Ionisation energy, mean nearest-neighbour distance, electron affinity and minimum direct gap of films that contain sulfur

The table below lists ionisation energy, mean nearest-neighbour distance, electron affinity and minimum direct gap for 10 films that contain sulfur, calculated with PBEsol in VASP.

| crystal | crystal structure | film | ionisation energy (eV) | mean nearest-neighbour distance (Å) | electron affinity (eV) | minimum direct gap (eV) |
|---|---|---|---|---|---|---|
| Pb5SeS4(11-20) | R-3m | 4.2 Å | 4.82 | 2.708 | 3.13 | 1.7 |
| Zn4SeS3(11-20) | P3m1 | 3.8 Å | 6.10 | 2.256 | 3.17 | 2.9 |
| Mg3TeSeS(100) | Imm2 | 6.4 Å | 5.44 | 2.509 | 3.34 | 2.1 |
| Zn2Cd2SeS3(11-20) | – | 8 Å, Se at the surface | 6.03 | 2.348 | 3.92 | 2.1 |
| CuInS2(110) | I-42d | 3.9 Å | 5.42 | 2.287 | 4.02 | 1.4 |
| CuAsS(100) | Pnma | 11.3 Å | 4.36 | 2.239 | 4.21 | 0.2 |
| Cd4TeSeS2(010) | Cm | 10.7 Å | 5.62 | 2.547 | 4.25 | 1.4 |
| CdS(11-20) | wurtzite | 8.2 Å | 6.13 | 2.470 | 4.26 | 1.9 |
| MgPbSeS(11-20) | P-6m2 | 5.9 Å | 4.91 | 2.635 | 4.43 | 0.5 |
| NbCo2SbS2(100) | Pmn2_1 | 3.6 Å | 4.81 | 2.230 | 4.60 | 0.3 |

In most pairs of crystals, the one with the larger minimum direct gap has the smaller electron affinity. Zn2Cd2SeS3(11-20) and Pb5SeS4(11-20) run against this tendency. Zn2Cd2SeS3(11-20) has the larger minimum direct gap, 2.1 eV against 1.7 eV, yet its electron affinity is larger: 3.92 eV against 3.13 eV. Another exception: CdS(11-20) has a larger minimum direct gap than CuInS2(110) (1.9 eV versus 1.4 eV), while its electron affinity is larger (4.26 eV versus 4.02 eV). Values of electron affinity range from 3.13 eV for Pb5SeS4(11-20) to 4.60 eV for NbCo2SbS2(100). The 6 entries that contain selenium have an average electron affinity of 3.71 eV, compared with 4.27 eV for all other entries.